### Crystals of space group P-3m1: calculated band gap and lattice parameter a

For 9 crystals of space group P-3m1, the table reports band gap and lattice parameter a as obtained from calculations with LDA+U. These calculations were carried out in VASP. The mean atomic mass is included for reference. It is obtained from the formula rather than computed.

```
crystal  band gap (eV)  mean atomic mass (u)   a (Å)
LiTiTe2           0.00                    78  3.9445
Sc2O3             3.41                    28  3.3368
La2O3             3.73                    65  3.8848
Gd2O3             3.75                    72  3.6903
LiTiO2            0.00                    22  2.8541
LiTiS2            0.00                    30  3.3951
In2O3             0.80                    56  3.4081
LiTiSe2           0.00                    53  3.5719
Y2O3              4.12                    45  3.6130
```

In most cases, a higher mean atomic mass goes with a larger lattice parameter a. The trend does not hold for In2O3 relative to Y2O3. The mean atomic mass is higher for In2O3 (56 u) than for Y2O3 (45 u). The lattice parameter a of In2O3 (3.4081 Å) is nonetheless smaller than that of Y2O3 (3.6130 Å). LiTiTe2 shows the largest lattice parameter a in the table, with 3.9445 Å. LiTiO2 lies at the other end, with 2.8541 Å.